## Single layers: in-plane Young's modulus and mean nearest-neighbour distance

The table lists the in-plane Young's modulus and mean nearest-neighbour distance of 10 single layers. All values were calculated with PET-MAD-S 1.6 in UPET 0.3.1.

| crystal | in-plane Young's modulus (N/m) | mean nearest-neighbour distance (Å) |
|---|---|---|
| HgSnS2 | 30.5 | 2.55 |
| Si | 79.9 | 2.23 |
| Bi2Te3 | 41.8 | 3.10 |
| B2PN | 187.8 | 1.56 |
| MoSe2 | 98.0 | 2.53 |
| Ga2In2Te3Se | 50.8 | 2.66 |
| PbSe | 41.2 | 2.78 |
| WTe2 | 65.9 | 2.75 |
| MoO2 | 235.3 | 2.03 |
| Ge | 49.8 | 2.31 |

Of all crystals listed, Bi2Te3 has the largest mean nearest-neighbour distance (3.10 Å). B2PN has the smallest mean nearest-neighbour distance (1.56 Å). There is an inverse tendency between in-plane Young's modulus and mean nearest-neighbour distance. Crystals with a higher in-plane Young's modulus mostly show a smaller mean nearest-neighbour distance. An example against the trend is Bi2Te3. Its in-plane Young's modulus of 41.8 N/m exceeds the 30.5 N/m of HgSnS2. Its mean nearest-neighbour distance of 3.10 Å is nonetheless larger than that of HgSnS2, which is 2.55 Å.